Calculated minimum direct gaps of crystals that contain gallium

We report the minimum direct gaps of 20 crystals that contain gallium, calculated at the vdW-DF2 level with SIESTA 5.4.2. Prior to these calculations, all structures were relaxed using PBEsol. Values of the mean atomic mass are derived from the formula rather than from the calculations.

\begin{tabular}{lrr}
\hline
crystal & mean atomic mass (u) & minimum direct gap (eV) \\
\hline
GaInCu2Te4 (I-4) & 102.75 & 0.2 \\
GaAgSe2 (I-42d) & 83.88 & 0.4 \\
Ga2TeS2 (I4\_1md) & 66.23 & 2.1 \\
Al2GaAs3 (Imm2) & 58.08 & 1.5 \\
Al2GaBAs4 (P3m1) & 54.27 & 0.2 \\
GaInN2 (P6\_3mc) & 53.14 & 0.3 \\
GaInN2 (P3m1) & 53.14 & 0.4 \\
GaInN2 (Cm) & 53.14 & 0.6 \\
GaP (zinc blende) & 50.35 & 1.8 \\
GaP (wurtzite) & 50.35 & 1.4 \\
InGaZnO4 (R3m) & 44.85 & 1.4 \\
AlGaInN3 (P3m1) & 42.26 & 1.1 \\
GaN (wurtzite) & 41.87 & 2.0 \\
YSc2Ga3N6 (C2) & 39.34 & 1.7 \\
Ga2O3 (C2/m) & 37.49 & 2.2 \\
Sc2AlGa3N6 (P3m1) & 34.18 & 1.9 \\
Al2GaBP4 (P3m1) & 32.30 & 1.0 \\
GaAlN2 (P3m1) & 31.18 & 3.0 \\
AlGaO3 (C2/m) & 28.94 & 3.7 \\
Al2GaBN4 (P3m1) & 23.82 & 3.9 \\
\hline
\end{tabular}

The mean atomic mass and the minimum direct gap broadly move in opposite directions: where the former is higher, the latter is usually smaller. Comparing Ga2TeS2 with Al2GaBP4 illustrates a departure from the trend. With a mean atomic mass of 66.23 u against 32.30 u, Ga2TeS2 might be expected to follow the pattern, yet its minimum direct gap of 2.1 eV is larger than the 1.0 eV found for Al2GaBP4. For Al2GaBN4 3.9 eV, Al2GaBP4 1.0 eV, Al2GaBAs4 0.2 eV, where one element moves down its group while the rest of the composition is unchanged, each step lowers the minimum direct gap. The mean minimum direct gap is 0.7 eV for the 6 crystals that contain indium and 1.9 eV for all others.

Calculations of this sort leave open whether every crystal here can be made, and some remain purely theoretical.